Calculated layer spacing, mean nearest-neighbour distance and minimum direct gap of sheets that contain selenium

We calculated the layer spacing, mean nearest-neighbour distance and minimum direct gap of 13 sheets that contain selenium with rev-vdW-DF2, running CP2K, and the values are set out in the table below.

| crystal | form | layer spacing (Å) | mean nearest-neighbour distance (Å) | minimum direct gap (eV) |
|---|---|---|---|---|
| Ge2SeS | 2 layers | 5.44 | 2.5085 | 1.3 |
| GeSe | 4 layers | 5.58 | 2.5866 | 0.9 |
| Sn2SeS3 | 2 layers | 5.87 | 2.6434 | 1.0 |
| Sn2Se3S | 2 layers | 6.01 | 2.7041 | 0.8 |
| ZrSeS | 2 layers | 6.14 | 2.6146 | 1.2 |
| MoSeS | 2 layers | 6.32 | 2.4616 | 1.0 |
| WMoSe2S2 | 2 layers | 6.35 | 2.4596 | 1.2 |
| W2MoSe2S4 | 2 layers | 6.36 | 2.4411 | 1.6 |
| W2MoSe3S3 | 2 layers | 6.46 | 2.4560 | 1.5 |
| MoSe2 | 4 layers | 6.54 | 2.5490 | 1.3 |
| InSe | parallel, Se over In | 8.42 | 2.6869 | 0.9 |
| In2TeSe | 3 layers | 8.67 | 2.7831 | 0.6 |
| BiSbSe3 | 2 layers | 9.62 | 2.9071 | 0.5 |

The largest minimum direct gap in the table was that of W2MoSe2S4, 1.6 eV, and the smallest was that of BiSbSe3, 0.5 eV. As a tendency, the minimum direct gap decreased across the table as the mean nearest-neighbour distance increased. This did not hold for Ge2SeS and WMoSe2S2. The mean nearest-neighbour distance of Ge2SeS was larger (2.5085 Å against 2.4596 Å), while its minimum direct gap was larger (1.3 eV against 1.2 eV).